# Band gaps for crystals that contain lutetium

We calculated band gaps for 11 crystals that contain lutetium. The method was r2SCAN+rVV10. The program was VASP 6.6.1. The results are listed below. The crystal structures were relaxed with r2SCAN before these calculations. Unlike the other columns, the mean atomic mass needs no calculation. It is fixed by the formula.

```
crystal,mean atomic mass (u),band gap (eV)
CsLuS2 (R-3m),93.00,2.38
LuAl3 (P6_3/mmc),63.98,0.00
LuGaIn2O6 (P-6m2),57.03,2.05
LuGa3Te4 (I422),111.82,0.00
LaLuO3 (C2/m),72.38,4.24
K2LiLuCl6 (R-3m),47.28,5.67
Lu2S3 (R-3c),89.22,2.84
LuInN2 (I4_1/amd),79.45,1.53
Lu3ZrS4 (Pm-3m),93.05,0.00
LuAlO3 (P6_3/mmc),49.99,4.12
Rb2LiLuCl6 (R-3m),56.55,5.82
```

Compare LuGaIn2O6 with Rb2LiLuCl6. Their mean atomic masses nearly match, at 57.03 u and 56.55 u. Their band gaps do not, at 2.05 eV and 5.82 eV. The band gaps mostly run against the mean atomic masses. A crystal with a higher mean atomic mass usually has a smaller band gap. CsLuS2 and LuAl3 are one exception to this. The mean atomic mass of CsLuS2 is higher (93.00 u against 63.98 u). Its band gap is larger (2.38 eV against 0.00 eV). Some crystals in this set exist only on paper. Calculations of this kind cannot tell which ones can be made.